Crystals that contain lead: minimum direct gaps

For 13 crystals that contain lead I have computed the minimum direct gaps with PBEsol, using Quantum ESPRESSO. The results are collected in the table below. Note that only the mean atomic mass is not calculated here: it is determined by the formula.

| crystal | structure | mean atomic mass (u) | minimum direct gap (eV) |
|---|---|---|---|
| HfNiPb | half-Heusler | 148.1 | 1.175 |
| ZnPb3Se4 | P3m1 | 125.4 | 1.225 |
| Ge3PbTe4 | Cm | 116.9 | 0.576 |
| ZnPbTeS | R3m | 108.1 | 1.112 |
| CsPbCl3 | I4/mcm | 89.3 | 2.077 |
| HfSnPb3O7 | I4mm | 85.9 | 2.063 |
| Ta2PbBi2O9 | I4/mmm | 80.8 | 2.728 |
| InCo3PbS2 | R-3m | 80.4 | 0.219 |
| ScTaPb2O6 | P4/mmm | 73.6 | 2.018 |
| SrZrHfPbO6 | F-43m | 66.1 | 3.134 |
| SrCaPb2O6 | I-42m | 63.8 | 0.228 |
| VPb2AsO6 | Amm2 | 63.6 | 1.454 |
| K4PbO4 | P-1 | 47.5 | 1.862 |

The minimum direct gap gives little indication of the mean atomic mass here. The two do not appear to be related in any clear way. The mean minimum direct gap is 1.927 eV for the 7 crystals that contain oxygen and 1.064 eV for all the others. The largest minimum direct gap in the table belongs to SrZrHfPbO6 and the smallest to InCo3PbS2.